## Calculated band gap, ionisation energy and surface energy of films with (010) faces that contain nitrogen

Each of the 6 films with (010) faces that contain nitrogen below is given with its band gap, ionisation energy and surface energy. These were calculated with PBE in CP2K.

```
crystal         crystal structure    film  band gap (eV)  ionisation energy (eV)  surface energy (J/m²)
AlGa2P2N(010)                  Cm   3.7 Å            2.2                   5.796                    0.6
ScInN2(010)                  Cmmm  18.3 Å            0.3                   3.880                    0.9
YScInN3(010)                 Imm2   7.1 Å            1.2                   3.947                    0.9
Sc5InN6(010)                 Cmmm   6.8 Å            0.8                   3.826                    1.2
ScAlIn2N4(010)                 Cm   5.2 Å            0.7                   4.665                    1.4
Ga3AlN4(010)                   Cm   4.8 Å            1.4                   5.515                    1.9
```

Most pairs of crystals follow one pattern. The one with the larger band gap also has the higher ionisation energy. YScInN3(010) and ScAlIn2N4(010) go against this. The band gap of YScInN3(010) is larger, 1.2 eV against 0.7 eV. Yet its ionisation energy is lower, 3.947 eV against 4.665 eV.